This table covers 14 films that contain indium. For each, the surface energy and mean nearest-neighbour distance were computed with MACE-MPA-0+D3(BJ). MACE was used.

| crystal | crystal structure | film | surface energy (J/m²) | mean nearest-neighbour distance (Å) |
|---|---|---|---|---|
| GaInS3(11-20) | R3c | 12.7 Å | 0.423 | 2.31 |
| In5Sb2As3(100) | I-4m2 | 4.4 Å | 0.552 | 2.68 |
| LiInSe2(010) | Pna2_1 | 17.1 Å | 0.560 | 2.52 |
| In2SbAs(11-20) | R3m | 9.1 Å | 0.571 | 2.69 |
| InSb(110) | zinc blende | 7.0 Å | 0.585 | 2.81 |
| In3SbAsP(100) | Imm2 | 10.9 Å | 0.643 | 2.62 |
| In5AsP4(100) | I-4m2 | 4.2 Å | 0.662 | 2.52 |
| AlInAs2(11-20) | R3m | 4.2 Å | 0.671 | 2.48 |
| Al2InP2N(11-20) | P3m1 | 5.6 Å | 0.728 | 2.16 |
| InS(010) | Pnnm | 21.4 Å | 0.845 | 2.55 |
| InGaZnO4(11-20) | R3m | 5.0 Å | 1.374 | 1.95 |
| In2O3(0001) | R-3c | 7.3 Å | 1.377 | 2.09 |
| AlIn2Cu3O6(100) | C2/m | 5.1 Å | 1.615 | 1.91 |
| Sc4InN5(100) | C2/m | 9.2 Å | 3.421 | 2.10 |

At the top of the range in surface energy stands Sc4InN5(100), with 3.421 J/m². At the bottom stands GaInS3(11-20), with 0.423 J/m². A tendency is seen between mean nearest-neighbour distance and surface energy. Where the mean nearest-neighbour distance is larger, the surface energy is mostly lower. One exception is In3SbAsP(100) compared with GaInS3(11-20): In3SbAsP(100) has the larger mean nearest-neighbour distance of the two (2.62 Å against 2.31 Å), yet its surface energy is higher (0.643 J/m² against 0.423 J/m²). A close pair in mean nearest-neighbour distance is formed by In2O3(0001) and Sc4InN5(100), with 2.09 Å and 2.10 Å. In surface energy they are clearly apart: 1.377 J/m² and 3.421 J/m².